Calculated density of states near the Fermi level, change in volume per atom and distance to the site's neighbours for point defects in crystals that contain nickel

The table lists the density of states near the Fermi level, change in volume per atom and distance to the site's neighbours of 9 point defects in crystals that contain nickel, all calculated with PBEsol in the unnamed plane-wave code.

| crystal | crystal structure | defect | DOS within 0.4 eV of the Fermi level (states/eV per atom) | change in volume (%) | mean distance to neighbours (Å) |
|---|---|---|---|---|---|
| AlGa8Ni6 | R-3 | Zn-doped, cell of 30 atoms | 0.3 | -0.1 | 2.432 |
| Ni3Sn3Bi | Cm | 6.67% Cu | 0.4 | 0.5 | 2.711 |
| Ta3NiSi4 | Pm | 6.25% As | 0.5 | 0.7 | 2.589 |
| NiPt5SiGe3 | Amm2 | Sb-doped, cell of 30 atoms | 0.4 | 1.7 | 2.642 |
| NiPt3Si4 | P2_1/m | 6.25% Cu | 0.2 | -0.6 | 2.573 |
| SrNiCuAs2 | I-4m2 | Ge-doped, cell of 25 atoms | 0.4 | -0.2 | 2.383 |
| Ni8Si3Ge | Pm | Co-doped, cell of 24 atoms | 0.4 | -0.2 | 2.532 |
| Al4Ni3 | C2/m | 8.33% Pd | 0.3 | 1.5 | 2.684 |
| ZrNi3 | P6_3/mmc | Al-doped, cell of 24 atoms | 0.5 | 1.9 | 2.650 |

Ni3Sn3Bi with 6.67% Cu has the largest distance to the site's neighbours in the table, 2.711 Å, while Ge-doped SrNiCuAs2 has the smallest, 2.383 Å. On the whole, the crystals with a larger distance to the site's neighbours are also the ones with a larger change in volume per atom. Ni3Sn3Bi with 6.67% Cu breaks this: its distance to the site's neighbours is larger than that of Sb-doped NiPt5SiGe3, 2.711 Å against 2.642 Å, yet its change in volume per atom is smaller, 0.5 % against 1.7 %. A further case that does not fit is NiPt3Si4 with 6.25% Cu against Zn-doped AlGa8Ni6. Here NiPt3Si4 with 6.25% Cu has the larger distance to the site's neighbours, 2.573 Å to 2.432 Å, but its change in volume per atom is smaller, -0.6 % to -0.1 %.